For 9 crystals of two elements we calculated the net spin moment per atom, degree of spin polarisation near the Fermi level and maximum zone-centre phonon frequency without LO shift with AM05 in SIESTA, and the results are gathered in the table below.

```
crystal             net moment per atom (μB)  degree of spin polarisation (%)  max. phonon at Γ, no LO shift (cm⁻¹)
CoSi (CsCl type)                        0.20                             47.0                                299.00
CoMo (CsCl type)                        0.92                             30.8                                131.67
FeBr2 (rutile)                          1.33                            100.0                                201.25
FeCl2 (rutile)                          1.33                            100.0                                299.78
Fe3Ni (Cu3Au type)                      1.41                             28.0                                315.79
MgMn (CsCl type)                        1.70                             42.5                                301.35
FePd (CsCl type)                        1.70                             84.2                                185.53
Fe3Pt (Cu3Au type)                      1.99                             37.8                                292.53
MnSe (zinc blende)                      2.46                             31.5                                204.21
```

Of all the crystals in the table, MnSe has the largest net spin moment per atom at 2.46 μB, while CoSi has the smallest at 0.20 μB. Knowing the net spin moment per atom of a crystal here does not tell you much about its degree of spin polarisation near the Fermi level, since the two are not related in any obvious way. If we separate out the 4 crystals that belong to the CsCl type, their mean net spin moment per atom is 1.13 μB, against 1.70 μB for the remainder of the table.